In the following table I have gathered the work function, mean nearest-neighbour distance, surface energy and density of states near the Fermi level of 8 films with (010) faces, which were obtained from PBEsol calculations carried out in the unnamed code.

| crystal | crystal structure | film | work function (eV) | mean nearest-neighbour distance (Å) | surface energy (J/m²) | DOS within 0.2 eV of the Fermi level (states/eV per atom) |
|---|---|---|---|---|---|---|
| NiCu2(010) | Immm | 7.0 Å | 4.9 | 2.44 | 2.158 | 0.87 |
| CoTe2(010) | Pnnm | 18.6 Å | 4.7 | 2.49 | 0.472 | 0.57 |
| AgMo(010) | P2_1/m | 12.3 Å | 4.6 | 2.54 | 2.087 | 0.72 |
| PdPtSiGe(010) | Pmc2_1 | 12.2 Å | 4.4 | 2.44 | 1.746 | 0.39 |
| GaIn2AsN2(010) | Imm2 | 7.5 Å | 4.2 | 2.12 | 0.871 | 0.18 |
| ZrHfSi2(010) | P2_1/m | 5.6 Å | 3.8 | 2.53 | 2.062 | 0.41 |
| Sc6As2S(010) | C2/m | 5.6 Å | 3.4 | 2.60 | 1.515 | 1.24 |
| HfTa2Nb2C5(010) | Cm | 6.7 Å | 3.4 | 2.16 | 1.766 | 0.30 |

There is a tendency in the table for a higher density of states near the Fermi level to go together with a larger mean nearest-neighbour distance, even if not every crystal fits it. An example that breaks the trend is NiCu2(010), whose density of states near the Fermi level of 0.87 states/eV per atom is higher than the 0.41 states/eV per atom of ZrHfSi2(010), but whose mean nearest-neighbour distance of 2.44 Å is smaller than the 2.53 Å of ZrHfSi2(010). The two ends of the range of mean nearest-neighbour distance are Sc6As2S(010), with the largest mean nearest-neighbour distance of 2.60 Å, and GaIn2AsN2(010), with the smallest mean nearest-neighbour distance of 2.12 Å.